Calculated mean nearest-neighbour distance and formation energy of crystals that contain silver

The table lists the mean nearest-neighbour distance and formation energy of 11 crystals that contain silver, which we calculate with r2SCAN in VASP.

| crystal | mean nearest-neighbour distance (Å) | formation energy (eV/atom) |
|---|---|---|
| LiAg2F4 (spinel) | 2.02 | -1.713 |
| ZnAg2SiO4 (Pc) | 1.85 | -1.628 |
| BaAg2SnS4 (C2/m) | 2.68 | -0.751 |
| ScAgGe (P-62m) | 2.70 | -0.615 |
| AgGaS2 (Pmn2_1) | 2.29 | -0.530 |
| VAg3Se4 (I-43m) | 2.52 | -0.250 |
| Li2Al3Ag3 (Pmmn) | 2.73 | -0.149 |
| Ag3Au5Sn8 (C2/m) | 2.83 | -0.060 |
| Ag4TeSeS4 (Cm) | 2.62 | -0.049 |
| In5Ag4Au2Sn (Cm) | 2.84 | -0.023 |
| NiAg9 (P-6m2) | 2.81 | 0.086 |

In5Ag4Au2Sn has the largest mean nearest-neighbour distance in the table, 2.84 Å, and ZnAg2SiO4 has the smallest mean nearest-neighbour distance, 1.85 Å. We see formation energy and mean nearest-neighbour distance move together in most rows: a crystal with a higher formation energy usually has a larger mean nearest-neighbour distance. AgGaS2 and BaAg2SnS4 go against this tendency: AgGaS2 has the higher formation energy (-0.530 eV/atom against -0.751 eV/atom), yet its mean nearest-neighbour distance is smaller, 2.29 Å against 2.68 Å. The tendency fails for VAg3Se4 and ScAgGe too. Here VAg3Se4 reaches the higher formation energy (-0.250 eV/atom against -0.615 eV/atom), and yet the mean nearest-neighbour distance of VAg3Se4 is smaller than that of ScAgGe, at 2.52 Å compared with 2.70 Å.